For 13 elemental crystals, the density and volume per atom were computed at the PBEsol+D3 level with GPAW. The table gives the results.

\begin{tabular}{lrr}
\hline
crystal & density (g/cm³) & volume per atom (Å³) \\
\hline
Ge (Cmmm) & 6.7 & 18.1 \\
Hf (P6/mmm) & 14.2 & 20.9 \\
C (C2/m) & 2.4 & 8.4 \\
Au (Cmcm) & 19.4 & 16.9 \\
Cu (I4/mmm) & 9.6 & 11.0 \\
Sb (bcc) & 7.9 & 25.5 \\
Cu (P6\_3/mmc) & 9.6 & 11.0 \\
As (R-3m) & 6.0 & 20.7 \\
Cu (fcc) & 9.6 & 11.0 \\
Ge (Cmcm) & 6.7 & 17.9 \\
Hf (fcc) & 14.1 & 21.0 \\
Ti (fcc) & 5.0 & 15.9 \\
I (Cmce) & 5.6 & 37.6 \\
\hline
\end{tabular}

Of all entries, I has the largest volume per atom, 37.6 Å³, and C the smallest, 8.4 Å³. We find no clear link between the density and the volume per atom for this set of crystals. To obtain density, divide the mean atomic mass by the volume per atom. When these are given in u and Å³, a factor of 1.6605 yields g/cm³. Crystals that contain copper (3 in the table) reach a mean volume per atom of 11.0 Å³, compared with 20.3 Å³ for the rest.